Young's modulus, Debye temperature, density and bulk modulus computed for a set of crystals of space group Pm-3m

Using PET-OMAD-S in UPET 0.3.1, we computed the Young's modulus, Debye temperature, density and bulk modulus of 10 crystals of space group Pm-3m. The table summarizes these results.

<table>
<tr><th>crystal</th><th>Young's modulus (GPa)</th><th>elastic Debye temperature (K)</th><th>density (g/cm³)</th><th>bulk modulus (GPa)</th></tr>
<tr><td>Ta3InC</td><td>158</td><td>270</td><td>14.1</td><td>201.9</td></tr>
<tr><td>YSc3S4</td><td>134</td><td>453</td><td>4.1</td><td>104.3</td></tr>
<tr><td>Mg4Se3S</td><td>109</td><td>413</td><td>3.9</td><td>67.1</td></tr>
<tr><td>Sc4Sb3As</td><td>99</td><td>307</td><td>5.5</td><td>73.9</td></tr>
<tr><td>Mg8SiGe3</td><td>89</td><td>428</td><td>2.9</td><td>49.9</td></tr>
<tr><td>Ca4Te3Se</td><td>64</td><td>261</td><td>4.3</td><td>37.1</td></tr>
<tr><td>Ba3SrF8</td><td>63</td><td>280</td><td>4.9</td><td>58.6</td></tr>
<tr><td>NaLi3H4</td><td>56</td><td>725</td><td>1.0</td><td>39.1</td></tr>
<tr><td>Sr3SnTe4</td><td>53</td><td>201</td><td>5.3</td><td>36.9</td></tr>
<tr><td>Cd8CuPt3</td><td>34</td><td>131</td><td>10.3</td><td>88.1</td></tr>
</table>

Crystals with a higher Debye temperature tend to have a lower density. The trend is not strict. Sc4Sb3As and Ca4Te3Se run against this trend. Sc4Sb3As has the higher Debye temperature (307 K against 261 K). Yet its density is higher (5.5 g/cm³ against 4.3 g/cm³). Ta3InC and Sr3SnTe4 form one more exception. The higher Debye temperature belongs to Ta3InC (270 K, compared with 201 K for Sr3SnTe4). The density of Ta3InC, at 14.1 g/cm³, is higher than the 5.3 g/cm³ found for Sr3SnTe4. The density spans from 1.0 g/cm³ for NaLi3H4 to 14.1 g/cm³ for Ta3InC.